### Maximum atomic spin moment and surface energy of films with (100) faces

The following table gathers 6 films with (100) faces, together with their maximum atomic spin moment and surface energy as calculated at the PBE level in VASP.

```
crystal       crystal structure   film  max. spin moment of an atom (μB)  surface energy (J/m²)
Mn2AlB2(100)               Cmmm  5.8 Å                             2.842                   3.12
Fe2Ru(100)                 Fmmm  5.7 Å                             2.783                   2.46
MnP(100)                   Pnma  7.8 Å                             2.500                   2.43
TiVO4(100)              P-42_1m  9.2 Å                             1.406                   0.47
VO2(100)                 rutile  9.2 Å                             1.375                   0.46
NiPd(100)                  Pmmn  8.1 Å                             0.909                   1.74
```

The maximum atomic spin moment ranges from 0.909 μB for NiPd(100) up to 2.842 μB for Mn2AlB2(100). Crystals with a higher surface energy tend to have a larger maximum atomic spin moment as well. Contrary to this tendency, NiPd(100) has a higher surface energy than TiVO4(100) (1.74 J/m² against 0.47 J/m²), while its maximum atomic spin moment is smaller (0.909 μB against 1.406 μB).